**Calculated elastic constant C12, elastic constant C11 and volume per atom for crystals that contain potassium**

Below you'll find elastic constant C12, elastic constant C11 and volume per atom for 6 crystals that contain potassium. These are calculated values. I used UPET with PET-OMAD-S+D3(BJ).

| crystal | structure | C12 (GPa) | C11 (GPa) | volume per atom (Å³) |
|---|---|---|---|---|
| K2BaS2 | P-3m1 | 23 | 50.4 | 30.2 |
| KAuCl4 | I4/mcm | 14 | 23.3 | 26.5 |
| KMgScN2 | P-4m2 | 63 | 132.1 | 18.1 |
| CsKPtF6 | F-43m | 15 | 29.8 | 17.4 |
| CsKPdF6 | F-43m | 14 | 29.3 | 17.2 |
| CsKNiF6 | F-43m | 16 | 31.6 | 16.6 |

- Elastic constant C12 and elastic constant C11 tend to go together. Where the elastic constant C12 is higher, the elastic constant C11 is usually higher too.
- The elastic constant C12 shows no steady trend in the series CsKNiF6 16 GPa, CsKPdF6 14 GPa, CsKPtF6 15 GPa, where only one element changes down a group.
- Group the crystals by whether they contain fluorine. The 3 that do have a mean elastic constant C12 of 15 GPa. The others come to 33 GPa.